The table below lists the minimum direct gap, ionisation energy and surface energy of 8 films that contain fluorine, as calculated with HSE06 in the unnamed plane-wave code.

| crystal | crystal structure | film | minimum direct gap (eV) | ionisation energy (eV) | surface energy (J/m²) |
|---|---|---|---|---|---|
| CaF2(311) | fluorite | 6.5 Å | 8.1 | 9.6 | 0.88 |
| La2SeNF(110) | C2/m | 11.4 Å | 3.1 | 5.1 | 0.82 |
| Ca2SF2(11-20) | P-3m1 | 9.7 Å | 3.9 | 5.2 | 0.73 |
| BaAgSeF(100) | P4/nmm | 6.5 Å | 1.8 | 4.0 | 0.59 |
| Sr2NF(001) | Fd-3m | 7.9 Å | 1.6 | 2.9 | 0.49 |
| BaMgF4(010) | Cmc2_1 | 21.9 Å | 8.6 | 9.4 | 0.32 |
| SrGeF6(001) | Fm-3m | 12.6 Å | 8.2 | 10.4 | 0.30 |
| BaNiF6(11-20) | R-3m | 7.3 Å | 4.3 | 10.6 | 0.21 |

On the whole, where the minimum direct gap was larger, the ionisation energy was higher too. Compared with BaNiF6(11-20), BaMgF4(010) had a larger minimum direct gap, 8.6 eV against 4.3 eV, and yet a lower ionisation energy, 9.4 eV against 10.6 eV, contrary to the tendency. The largest minimum direct gap in the table was that of BaMgF4(010) (8.6 eV), and the smallest was that of Sr2NF(001) (1.6 eV).